**On the density of states near the Fermi level and maximum atomic spin moment of crystals of space group R-3**

Here I collect 6 crystals of space group R-3 together with their density of states near the Fermi level and maximum atomic spin moment. All values come from my own PBE calculations in FLEUR.

```
crystal    DOS within 0.2 eV of the Fermi level (states/eV per atom)  max. spin moment of an atom (μB)
Ni6Pd                                                          1.686                               0.7
La2MgMoO6                                                      0.464                               1.3
Cr2Te3                                                         0.285                               3.1
TiFeO3                                                         0.440                               3.6
La2CrFeO6                                                      0.518                               3.8
Sm2TiAlO6                                                      1.558                               5.4
```

I find the largest maximum atomic spin moment for Sm2TiAlO6, at 5.4 μB, and the smallest for Ni6Pd, at 0.7 μB. Knowing the density of states near the Fermi level of a crystal in this table tells us little about its maximum atomic spin moment.

I should add that calculations of this kind cannot show whether every crystal here can be made. Some exist only on paper.